Here we look at 10 crystals of two elements. Their density, density of states near the Fermi level and mean nearest-neighbour distance, as listed below, are results of calculations with AM05, performed in SIESTA. Unlike the other columns, the mean atomic mass does not come from the calculations but from the formula of each crystal.

```
crystal             mean atomic mass (u)  density (g/cm³)  DOS within 0.2 eV of the Fermi level (states/eV per atom)  mean nearest-neighbour distance (Å)
TaAg3 (Cu3Au type)                126.14            12.25                                                        1.8                               2.8916
ZrW9 (P-6m2)                      174.58            17.55                                                        1.0                               2.7720
FeNi2 (I4/mmm)                     57.74             9.06                                                        0.8                               2.4582
LaPb3 (Cu3Au type)                190.13            10.60                                                        0.6                               3.4793
CaCu5 (P6/mmm)                     59.63             6.82                                                        0.4                               2.5360
SrAg5 (P6/mmm)                    104.50             8.21                                                        0.4                               2.8906
NaCd3 (Cu3Au type)                 90.06             6.82                                                        0.4                               3.1415
Al3Ag (I4/mmm)                     47.20             4.80                                                        0.3                               2.8437
ZrN (rock salt)                    52.62             7.38                                                        0.3                               2.2794
Al2Cu (P4/mmm)                     39.17             4.09                                                        0.3                               2.4931
```

In most cases, a crystal whose mean nearest-neighbour distance is larger also has a mean atomic mass that is higher. The trend does not hold for NaCd3 and ZrW9. Although the mean nearest-neighbour distance of NaCd3 is larger (3.1415 Å compared with 2.7720 Å), its mean atomic mass of 90.06 u is lower than the 174.58 u of ZrW9. The mean nearest-neighbour distance ranges from 2.2794 Å for ZrN to 3.4793 Å for LaPb3. The crystals TaAg3 and Al3Ag agree closely in mean nearest-neighbour distance (2.8916 Å against 2.8437 Å) but differ markedly in mean atomic mass (126.14 u against 47.20 u).